### Calculated surface energy and minimum direct gap of films that contain sulfur

Below are the surface energy and minimum direct gap of 11 films that contain sulfur. All values come from HSE06 calculations run in the unnamed plane-wave code.

| crystal | crystal structure | film | surface energy (J/m²) | minimum direct gap (eV) |
|---|---|---|---|---|
| YS2(010) | C2/m | 4.3 Å | 0.595 | 3.1 |
| In2S3(10-10) | R-3c | 3.8 Å | 0.133 | 3.0 |
| Ag3AsS4(100) | Pmn2_1 | 3.9 Å | 0.320 | 2.7 |
| BaTiS4(001) | C2/c | 8.3 Å | 0.266 | 2.3 |
| CaCu2S2(11-20) | P-3m1 | 15.4 Å | 0.609 | 2.3 |
| GaAg2BS4(100) | I-4 | 11.0 Å | 0.665 | 2.2 |
| Mg6Se5S(010) | C2/m | 11.5 Å | 0.718 | 2.1 |
| ZnAlPS(11-20) | R3m | 5.7 Å | 0.780 | 1.9 |
| Ag2SnSeS2(100) | Cmc2_1 | 12.2 Å | 0.121 | 1.9 |
| Cd3Hg2SeS4(100) | I-4m2 | 6.3 Å | 0.336 | 1.8 |
| CdHg2Se2S(100) | Cmc2_1 | 12.8 Å | 0.130 | 1.5 |

Here, minimum direct gap seems unrelated to surface energy. At 0.780 J/m², the surface energy of ZnAlPS(11-20) is the highest in the set, while Ag2SnSeS2(100) comes lowest with 0.121 J/m².